Table of bulk modulus, volume per atom and shear modulus for crystals of space group R-3m that contain platinum

This table gives calculated bulk modulus, volume per atom and shear modulus for 16 crystals of space group R-3m that contain platinum. The method is PET-OMat-S, and the calculations were done in UPET.

```
crystal	bulk modulus (GPa)	volume per atom (Å³)	shear modulus (GPa)
Li2Mg4NiPt	61.6	16.22	31
Sr2Pd3Pt	86.7	20.70	35
Pt4GeTe5	90.2	22.54	32
Li2Zn4NiPt	95.5	13.46	32
Pt4GeSe5	106.7	19.07	29
Li2Al4NiPt	112.3	13.42	63
Pt4GeS5	113.7	16.55	30
La2AlPt3	118.0	20.26	33
Co3Pt2Si10	141.8	14.20	46
Cu2AgPt	149.3	14.38	50
AgPt	158.8	16.39	56
LaMg2Pt9	160.9	18.23	30
Cu5Pt2	169.6	13.16	64
YPt3B	173.9	16.34	45
MnFe2Ni12Pt	182.7	11.39	91
FeCo2Pt4	197.9	14.05	88
```

In most pairs of crystals, the one with the larger volume per atom has the lower shear modulus. AgPt and Li2Zn4NiPt go against this. Although AgPt has the larger volume per atom of the two (16.39 Å³ and 13.46 Å³), its shear modulus of 56 GPa is higher than the 32 GPa of Li2Zn4NiPt. The mean volume per atom is 19.39 Å³ for the 3 crystals that contain germanium and 15.55 Å³ for all others.